We run PET-MAD-S 1.6 calculations in UPET on 9 crystals that contain osmium and collect their mean nearest-neighbour distance and density in the table below. The mean atomic mass in the table doesn't come from the calculations. We get it straight from the formula.

| crystal | structure | mean atomic mass (u) | mean nearest-neighbour distance (Å) | density (g/cm³) |
|---|---|---|---|---|
| LiOsO3 | R-3c | 49.0 | 1.9034 | 8.356 |
| MgZn4GaOs2 | R-3m | 92.0 | 2.6277 | 10.758 |
| Al3Os2 | I4/mmm | 92.3 | 2.5599 | 11.199 |
| OsSi | P2_13 | 109.2 | 2.3692 | 13.488 |
| TiOs2 | P6_3/mmc | 142.8 | 2.6381 | 15.161 |
| ZrOs2 | P6_3/mmc | 157.2 | 2.7106 | 15.580 |
| LuOs3B2 | P6/mmm | 127.9 | 2.3240 | 16.243 |
| HfOs2 | P6_3/mmc | 186.3 | 2.6940 | 18.778 |
| TaOs | Imma | 185.6 | 2.7021 | 19.243 |

If we scan the density column, TaOs comes out on top and LiOsO3 ends up at the bottom. Density and mean atomic mass tend to move together here: a higher density usually comes with a higher mean atomic mass. One exception shows up with LuOs3B2 and TiOs2: LuOs3B2 has the higher density (16.243 g/cm³ against 15.161 g/cm³), and still its mean atomic mass is lower, 127.9 u against 142.8 u. The volume per atom settles it: 15.64 Å³ for TiOs2 and 13.07 Å³ for LuOs3B2. Density divides the mean atomic mass by that volume, so even with heavier atoms, TiOs2 ends up the less dense of the two. The density increases all the way along this series, where only one element moves down its group: TiOs2 15.161 g/cm³, ZrOs2 15.580 g/cm³, HfOs2 18.778 g/cm³.